**Calculated mean nearest-neighbour distance and formation energy of crystals of space group I4mm that contain aluminium**

The following data cover 13 crystals of space group I4mm that contain aluminium. For each crystal they give the mean nearest-neighbour distance and formation energy, calculated with PBEsol in the unnamed plane-wave code.

```
crystal,mean nearest-neighbour distance (Å),formation energy (eV/atom)
AlCuRu,2.5340,-0.16
SrMg2AlIn,2.9159,-0.22
TiAlAg,2.7397,-0.24
Ti6TaNb5Al12,2.8032,-0.35
Al3InCo2Ni2,2.4800,-0.43
TiAlIr,2.6149,-0.73
Ti2Al2RhIrRu2,2.5983,-0.90
ZrHfAlN3,2.1073,-1.56
YSc3AlN5,2.1210,-1.75
BaNb2Al2Pb3O12,2.0899,-2.41
BaMg3Nb2Al2O12,1.9358,-2.67
BaCa3Nb2Al2O12,2.0528,-3.00
BaSr3Nb2Al2O12,2.0877,-3.03
```

At 2.9159 Å, the mean nearest-neighbour distance of SrMg2AlIn is the largest in the set. At 1.9358 Å, that of BaMg3Nb2Al2O12 is the smallest. The data show a tendency for the mean nearest-neighbour distance and the formation energy to move together. A crystal with a larger mean nearest-neighbour distance mostly has a higher formation energy. One exception concerns Ti6TaNb5Al12 and AlCuRu. Of the two, Ti6TaNb5Al12 has the larger mean nearest-neighbour distance, at 2.8032 Å compared with 2.5340 Å. Its formation energy of −0.35 eV/atom is nevertheless lower than the −0.16 eV/atom found for AlCuRu. A similar mean nearest-neighbour distance does not imply a similar formation energy. YSc3AlN5 and BaSr3Nb2Al2O12 have mean nearest-neighbour distances of 2.1210 Å and 2.0877 Å but formation energies of −1.75 eV/atom and −3.03 eV/atom.